The table lists the band gap and lattice parameter a of 9 crystals of space group Pmm2 that contain arsenic, which I calculated with LDA in GPAW. I list the mean atomic mass for reference. It comes from the formula, not from the calculations.

| crystal | band gap (eV) | a (Å) | mean atomic mass (u) |
|---|---|---|---|
| Al4AsP3 | 1.194 | 3.8799 | 34.5 |
| Al5GaAs6 | 1.301 | 3.9890 | 54.5 |
| Al4Sb2AsP | 0.606 | 4.1105 | 57.2 |
| Ru2AsS | 0.000 | 2.8533 | 77.3 |
| AlGaIn2As4 | 0.295 | 4.1163 | 78.3 |
| In4AsP3 | 0.330 | 4.1495 | 78.4 |
| AlInSbAs | 0.265 | 4.2529 | 84.6 |
| In4As3N | 0.000 | 4.0430 | 87.3 |
| In4SbAs3 | 0.000 | 4.3281 | 100.7 |

In4SbAs3 has the largest lattice parameter a in the table (4.3281 Å), and Ru2AsS has the smallest lattice parameter a (2.8533 Å). Crystals with a higher mean atomic mass mostly have a larger lattice parameter a as well. This does not hold for Ru2AsS and Al5GaAs6. With 77.3 u against 54.5 u, Ru2AsS has the higher mean atomic mass, yet its lattice parameter a is smaller: 2.8533 Å against 3.9890 Å. In4As3N and AlGaIn2As4 are a further exception: In4As3N has the higher mean atomic mass (87.3 u against 78.3 u), yet its lattice parameter a is smaller than that of AlGaIn2As4 (4.0430 Å against 4.1163 Å). Taking the 5 crystals that contain indium separately, I get a mean lattice parameter a of 4.1780 Å. The other crystals average 3.7082 Å. For Ru2AsS the mean atomic mass is 77.3 u and the lattice parameter a 2.8533 Å. For AlGaIn2As4 the mean atomic mass is similar at 78.3 u, but the lattice parameter a is clearly different at 4.1163 Å. These calculations do not show whether all of these crystals can be made, and some of them exist only on paper.